# Longitudinal speed of sound and bulk modulus of crystals that contain oxygen

Calculations with PBE in the unnamed plane-wave code were carried out for 17 crystals that contain oxygen, and the resulting longitudinal speed of sound and bulk modulus are tabulated below. The mean atomic mass is not a calculated result but follows from the formula.

| crystal | structure | longitudinal speed of sound (km/s) | mean atomic mass (u) | bulk modulus (GPa) |
|---|---|---|---|---|
| Ca2NbBiO6 | Amm2 | 4.2 | 47.8 | 46 |
| SnSO | P2_13 | 4.4 | 55.6 | 93 |
| LuHO2 | Pmn2_1 | 5.0 | 52.0 | 107 |
| HfSO | P2_13 | 5.2 | 75.5 | 138 |
| LaGaIn2O6 | R3 | 5.5 | 53.4 | 133 |
| SiO2 | P3_121 | 5.9 | 20.0 | 31 |
| Y2O3 | P2_1/m | 5.9 | 45.2 | 136 |
| GaCuO2 | P6_3/mmc | 6.1 | 41.3 | 150 |
| WO3 | P4/nmm | 6.2 | 58.0 | 140 |
| LaZr2CuO6 | P4/mmm | 6.2 | 48.1 | 160 |
| Hf2SiSnO8 | Imm2 | 6.5 | 52.6 | 198 |
| AlInO3 | R-3c | 6.7 | 38.0 | 180 |
| ZrGeO4 | P2/c | 6.7 | 38.0 | 164 |
| Al2InCuO4 | P-6m2 | 6.9 | 37.0 | 154 |
| Y2Si2O7 | P2_1/c | 7.4 | 31.5 | 132 |
| CrW2O9 | Cmmm | 7.6 | 47.0 | 168 |
| ScAlSi2O7 | C2 | 8.9 | 21.8 | 166 |

A bulk modulus of 198 GPa is calculated for Hf2SiSnO8, the highest value in the table. The lowest, 31 GPa, belongs to SiO2. Crystals with a higher bulk modulus tend to have a higher longitudinal speed of sound as well. LaZr2CuO6 does not follow this tendency. Compared with Y2Si2O7, it has the higher bulk modulus (160 GPa against 132 GPa), but the lower longitudinal speed of sound (6.2 km/s against 7.4 km/s). Despite almost equal values of bulk modulus, 133 GPa for LaGaIn2O6 and 132 GPa for Y2Si2O7, the longitudinal speed of sound is 5.5 km/s for the one and 7.4 km/s for the other.